# Calculated heat capacity at 300 K and Debye temperature of crystals with the zinc-blende structure

This table gathers heat capacity at 300 K and Debye temperature for 13 crystals with the zinc-blende structure. All of them came from PBE calculations run in Quantum ESPRESSO.

| crystal | isobaric heat capacity at 300 K (J/(K·mol of atoms)) | elastic Debye temperature (K) |
|---|---|---|
| AlAs | 22.24 | 384 |
| AlSb | 22.96 | 283 |
| ZnS | 22.80 | 348 |
| AlP | 20.76 | 544 |
| BeS | 18.29 | 718 |
| BN | 8.29 | 1888 |
| BAs | 17.41 | 672 |
| BeTe | 20.87 | 332 |
| CdSe | 24.25 | 181 |
| BeSe | 20.01 | 453 |
| BP | 14.84 | 1063 |
| CdS | 23.40 | 219 |
| ZnSe | 23.94 | 268 |

Broadly, the crystals with the higher heat capacities at 300 K were those with the lower Debye temperatures. A counterexample came from AlAs and BeTe: with 22.24 J/(K·mol of atoms) the heat capacity at 300 K of AlAs was higher than the 20.87 J/(K·mol of atoms) of BeTe, but its Debye temperature of 384 K was higher than 332 K. No crystal in the table exceeded the Debye temperature of BN, which came to 1888 K, and none fell below the 181 K of CdSe. Where only one element changed, moving down its group, the Debye temperature went down steadily: BN 1888 K, BP 1063 K, BAs 672 K. The mean Debye temperature was 1208 K for the 3 crystals that contain boron and 373 K for the remainder.